# Calculated values: minimum direct gap, ionisation energy and electron affinity of single layers that contain sulfur

Below, 10 single layers that contain sulfur with their minimum direct gap, ionisation energy and electron affinity, each value calculated at the WC level in GPAW 26.7.0.

```
crystal     minimum direct gap (eV)  ionisation energy (eV)  electron affinity (eV)
Sn2SeS                          0.8                   4.250                     3.4
Sb2S3                           0.9                   5.805                     5.2
HfSnS4                          1.0                   6.527                     6.3
ZrPtS4                          1.0                   5.945                     5.2
HfPtS4                          1.1                   6.004                     5.2
Bi2S3                           1.4                   6.373                     5.4
Tl2S                            1.5                   4.739                     3.5
PdS2                            1.7                   5.584                     4.3
PtSnS4                          1.7                   6.077                     4.9
Ga6TeSe3S2                      2.3                   5.830                     3.6
```

There is no discernible trend of minimum direct gap with electron affinity among these entries. Of all entries, Ga6TeSe3S2 has the largest minimum direct gap, at 2.3 eV. Sn2SeS has the smallest, at 0.8 eV.